Calculated values of minimum direct gap and density across crystals that contain sulfur

This data set lists the minimum direct gap and density of 13 crystals that contain sulfur, all calculated with SCAN+rVV10 in VASP 6.6.1.

```
crystal            minimum direct gap (eV)  density (g/cm³)
Pb2SeS (R-3m)                        0.528             7.95
Cd5HgSe2S4 (P3m1)                    0.636             5.55
Sn2SeS3 (R-3m)                       0.965             4.73
Sn4TeS7 (P3m1)                       1.056             4.67
PtS2 (CdI2 type)                     1.315             7.59
AgGaS2 (P3m1)                        1.455             5.42
InS (Pnnm)                           2.050             5.07
Ga2S3 (Cc)                           2.295             3.65
GaInS3 (Cmc2_1)                      2.302             4.20
AlAgS2 (P3m1)                        2.397             4.58
ZnS (zinc blende)                    2.702             4.21
Ga2S3 (I4_1md)                       3.039             3.27
Al2S3 (I4_1md)                       3.603             2.13
```

Of all entries, Al2S3 has the largest minimum direct gap, at 3.603 eV, while Pb2SeS has the smallest minimum direct gap, at 0.528 eV. The minimum direct gaps and densities in the table broadly move in opposite directions, so that a crystal with a larger minimum direct gap usually has a lower density.

Set against Sn2SeS3, PtS2 breaks the pattern: with 1.315 eV its minimum direct gap is larger than the 0.965 eV of Sn2SeS3, but with 7.59 g/cm³ its density is higher than the 4.73 g/cm³ of Sn2SeS3. Taken together, the 3 crystals in the table that contain selenium reach a mean minimum direct gap of 0.710 eV, while the others average 2.221 eV.